Using SevenNet 0.13.0, I obtained the shear modulus, volume per atom and Debye temperature of 8 crystals that contain silicon at the SevenNet-l3i5 level. These calculated values are listed in the table.

| crystal | structure | shear modulus (GPa) | volume per atom (Å³) | elastic Debye temperature (K) |
|---|---|---|---|---|
| SiGeSn2O8 | Pmmm | 111.3 | 10.65 | 646 |
| V4Co2Ni2Si3Ge | Fmm2 | 43.3 | 13.69 | 378 |
| TiCoSi | half-Heusler | 44.3 | 14.20 | 404 |
| LaYSi2O7 | C2/c | 44.0 | 14.22 | 447 |
| Ti3MoSi4 | Pm | 74.5 | 14.74 | 527 |
| TiNbSi3Ge | C2 | 74.1 | 14.89 | 493 |
| HfSiGe2N4O2 | P1 | 42.3 | 15.12 | 396 |
| Pt4Si3Ge5 | P-43m | 10.0 | 17.34 | 132 |

The calculated shear modulus is lowest for Pt4Si3Ge5, with 10.0 GPa, and highest for SiGeSn2O8, with 111.3 GPa. I observe a general tendency for the shear modulus to be higher in crystals whose Debye temperature is higher, with some exceptions. An exception is LaYSi2O7: its Debye temperature of 447 K is higher than that of TiCoSi (404 K), but its shear modulus is lower, 44.0 GPa compared with 44.3 GPa.